The table below lists the minimum direct gap, effective electron mass and effective hole mass of 7 crystals of space group C2/m that contain oxygen, all calculated with rSCAN in VASP. The crystal structures were relaxed beforehand with r2SCAN.

```
crystal,minimum direct gap (eV),electron mass (mₑ),hole mass (mₑ)
LaScO3,3.560,1.1,1.70
Cu7AgO4,0.677,2.1,0.66
HfGeO4,4.498,0.5,2.34
TlCu7O4,0.820,0.2,0.51
NaCu7O4,1.061,1.3,0.87
Na2TaO3,1.202,2.2,1.83
InCu7O4,0.706,0.2,1.50
```

There is a general tendency here: where the minimum direct gap is larger, the effective hole mass is usually larger as well. Comparing LaScO3 and Na2TaO3 shows an exception. The minimum direct gap is larger for LaScO3 (3.560 eV) than for Na2TaO3 (1.202 eV). The effective hole mass, however, is smaller for LaScO3 (1.70 mₑ) than for Na2TaO3 (1.83 mₑ).